Overview of the calculated outward shift of the neighbours and density of states near the Fermi level of point defects in crystals that contain sulfur

The outward shift of the neighbours and density of states near the Fermi level of 7 point defects in crystals that contain sulfur are listed in the table below. All values were calculated with LDA in CP2K 2026.2.

```
crystal    crystal structure                                                                  defect  mean outward shift of neighbours (Å)  DOS within 0.4 eV of the Fermi level (states/eV per atom)
CuAsS                   Pnma                                            As vacancy, cell of 23 atoms                                -0.067                                                      0.302
TiVS4                  P-3m1  Ti vacancy, −2.4% biaxial strain in the (0001) plane, cell of 23 atoms                                -0.049                                                      0.616
Sn2Te2SeS               P3m1                              Te vacancy (site 1 of 2), cell of 23 atoms                                 0.005                                                      0.374
NiS2                    Pa-3                                            Ni vacancy, cell of 23 atoms                                 0.038                                                      0.661
SnTeS                   P3m1                        Te-on-S antisite (site 1 of 2), cell of 24 atoms                                 0.073                                                      0.362
ZrSnSe2S2                 Pm                    Se vacancy (next to 2 Sn and 1 Zr), cell of 23 atoms                                 0.204                                                      0.182
TiSeS                   P3m1                                            Se vacancy, cell of 26 atoms                                 0.248                                                      0.389
```

Within this set, the density of states near the Fermi level cannot be inferred from the outward shift of the neighbours, as no clear trend connects the two. The 3 crystals that contain selenium have a mean outward shift of the neighbours of 0.152 Å, compared with -0.001 Å for the remaining crystals. The largest outward shift of the neighbours in the table is found for the Se vacancy in TiSeS (0.248 Å), and the smallest outward shift of the neighbours for the As vacancy in CuAsS (-0.067 Å).